Below are 13 crystals that contain platinum with their volume per atom and density. All values are calculated, with PBEsol in VASP 6.6.1.

\begin{tabular}{lrrr}
\hline
crystal & structure & volume per atom (Å³) & density (g/cm³) \\
\hline
Fe2NiPt & R-3m & 12.349 & 12.3 \\
Ca4PtO6 & R-3c & 12.625 & 5.4 \\
FeNiPt2 & Cmmm & 13.067 & 16.0 \\
CrNiPdPt & P2/m & 13.356 & 12.8 \\
NiPt3Si4 & Pm & 14.149 & 11.1 \\
LiPt7 & Fm-3m & 14.533 & 19.6 \\
Al2CuPt2 & P3m1 & 15.508 & 10.9 \\
PtIrGe & half-Heusler & 15.859 & 16.1 \\
Pt3IrGe4 & Pm & 15.900 & 13.9 \\
CuPtGe2 & Pnnm & 15.977 & 10.5 \\
LiSc2Pt & Heusler & 17.395 & 7.0 \\
Pt2SeS & P4\_2 & 18.165 & 11.5 \\
SrPtRu & Imma & 18.923 & 11.2 \\
\hline
\end{tabular}

The density and the volume per atom do not appear to be related in any clear way here. Mean atomic mass divided by volume per atom gives the density. In the units used here, u and Å³, the quotient times 1.6605 is the density in g/cm³. The density of LiPt7, 19.6 g/cm³, is the highest in the table, and that of Ca4PtO6, 5.4 g/cm³, is the lowest. The volume per atom of FeNiPt2 is 13.067 Å³ and that of PtIrGe is 15.859 Å³, although the density of the two hardly differs (16.0 g/cm³ and 16.1 g/cm³).